We calculated the elastic constant C11, elastic constant C13, elastic constant C33 and maximum zone-centre phonon frequency without LO shift of 6 crystals of three elements with SevenNet-0, using SevenNet, and collected the results in the table below.

```
crystal,structure,C11 (GPa),C13 (GPa),C33 (GPa),"max. phonon at Γ, no LO shift (cm⁻¹)"
CaTi2Sn2,P4/nmm,38,56,96.76,264.91
ZrMoN2,P-6m2,239,170,551.02,482.41
Ce2YO3,P-3m1,242,136,225.34,371.85
Hf2MoN3,P-3m1,306,240,360.45,500.93
Sc3AlO6,R3,316,116,255.31,642.76
AlPtMo6,P-4m2,448,153,435.75,278.34
```

On the whole, the elastic constant C13 goes up with the elastic constant C33: where the elastic constant C33 is higher, the elastic constant C13 is mostly higher too. The trend does not hold for ZrMoN2 and Hf2MoN3. The elastic constant C33 is 551.02 GPa for ZrMoN2 and 360.45 GPa for Hf2MoN3, while the elastic constant C13 is 170 GPa for ZrMoN2, which is lower than the 240 GPa of Hf2MoN3.

The elastic constant C33 is highest for ZrMoN2 (551.02 GPa) and lowest for CaTi2Sn2 (96.76 GPa). Among the 3 crystals that contain molybdenum, the mean elastic constant C33 comes to 449.07 GPa. The other crystals reach a mean of 192.47 GPa.